**Results for films that contain oxygen: mean nearest-neighbour distance and surface energy**

For 17 films that contain oxygen, mean nearest-neighbour distance and surface energy were calculated with MACE-MPA-0 in MACE and are tabulated below.

| crystal | crystal structure | film | mean nearest-neighbour distance (Å) | surface energy (J/m²) |
|---|---|---|---|---|
| SiO2(001) | P4_2/mnm | 6.7 Å | 1.7233 | 2.70 |
| Al2O3(11-20) | R3m | 6.1 Å | 1.7878 | 1.03 |
| Cd2As2O7(110) | C2/m | 16.7 Å | 1.8175 | 0.35 |
| MgWO4(010) | P2/c | 5.8 Å | 1.8871 | 0.63 |
| TiO2(001) | I4_1/amd | 4.8 Å | 1.9307 | 0.98 |
| RuO2(110) | rutile | 6.3 Å | 1.9330 | 1.05 |
| InCu3O2(0001) | R-3m | 13.1 Å | 1.9428 | 0.06 |
| TiIrO4(100) | Cmmm | 12.8 Å | 1.9571 | 1.05 |
| InGaZnO4(11-20) | R3m | 6.6 Å | 1.9673 | 0.98 |
| SrCaTi2O6(100) | I-42m | 10.9 Å | 1.9942 | 0.84 |
| LiInO2(11-20) | R-3m | 4.8 Å | 2.0485 | 1.42 |
| Mg5Zn2O7(100) | C2/m | 9.4 Å | 2.0587 | 1.11 |
| Sr2HfRuO6(100) | I4/m | 8.4 Å | 2.0914 | 1.18 |
| AgO(101) | P4_2/mmc | 5.6 Å | 2.0999 | 0.36 |
| GdScO3(100) | Pnma | 11.5 Å | 2.1059 | 1.20 |
| Ba2CuO3(001) | Immm | 6.5 Å | 2.2199 | 0.42 |
| CdO(110) | rock salt | 5.0 Å | 2.3416 | 1.16 |

Values of mean nearest-neighbour distance run from 1.7233 Å (SiO2(001)) up to 2.3416 Å (CdO(110)). The mean nearest-neighbour distance and the surface energy show no clear relation in this table.